The band gap, volume per atom, density and shortest interatomic distance shown here for 9 crystals of space group C2/m come from PBEsol calculations run in the unnamed plane-wave code.

```
crystal,band gap (eV),volume per atom (Å³),density (g/cm³),shortest distance (Å)
WP2,0.0,14.42,9.44,2.19
AlCu,0.0,13.61,5.52,2.38
MnCuO2,0.0,11.67,5.35,1.81
TiO,0.0,10.43,5.08,1.97
In2Si2O7,2.9,12.02,5.00,1.62
Nb2O5,2.2,13.90,4.54,1.78
LiMnO2,0.2,9.16,4.26,1.91
Sc2Si2O7,4.4,11.45,3.40,1.62
Si,0.2,20.81,2.24,2.32
```

Of the crystals in the table, 6 contain oxygen. Their mean shortest interatomic distance is 1.79 Å, while the remaining ones average 2.30 Å. Shortest interatomic distance and band gap tend to move in opposite directions here: a larger band gap mostly comes with a smaller shortest interatomic distance. Si and MnCuO2 go against this tendency. The band gap of Si is larger (0.2 eV against 0.0 eV), but its shortest interatomic distance is larger (2.32 Å against 1.81 Å).

Band gaps calculated with PBEsol are usually smaller than measured ones.